# A data brief on crystals that contain magnesium: density and volume per atom

For 10 crystals that contain magnesium, the density and volume per atom were calculated with PBE, using GPAW, and are listed in the table. The mean atomic mass in the table follows from the chemical formula alone.

```
crystal	mean atomic mass (u)	density (g/cm³)	volume per atom (Å³)
MgCo2O4 (spinel)	29.5	5.0	9.8
MgTi2O5 (Pmmn)	25.0	3.3	12.5
MgCuNCl (I-4m2)	34.3	4.1	13.9
Mg2ZnS3 (P-3m1)	35.0	3.3	17.4
MgIrP2 (R3m)	69.6	5.5	21.0
Ca3MgS4 (Pm-3m)	34.1	2.6	22.2
Mg3In (Cu3Au type)	46.9	3.4	22.7
Mg14InSb (P-6m2)	36.1	2.6	22.9
Mg4SiSn3P8 (P3m1)	45.6	3.1	24.6
KMgP (P4/nmm)	31.5	2.1	25.3
```

As a rule, the density is lower where the volume per atom is larger, though the trend is not strict. Compare MgIrP2 with MgTi2O5: the volume per atom is 21.0 Å³ for MgIrP2 and 12.5 Å³ for MgTi2O5, so MgIrP2 has the larger volume per atom. Its density, however, is higher, 5.5 g/cm³ against 3.3 g/cm³.

Although MgIrP2 has more volume per atom than MgTi2O5, it is denser. Its mean atomic mass, 69.6 u compared with 25.0 u, more than makes up for the extra room, since density is mass divided by volume per atom. The density is highest for MgIrP2 and lowest for KMgP, with values of 5.5 g/cm³ and 2.1 g/cm³.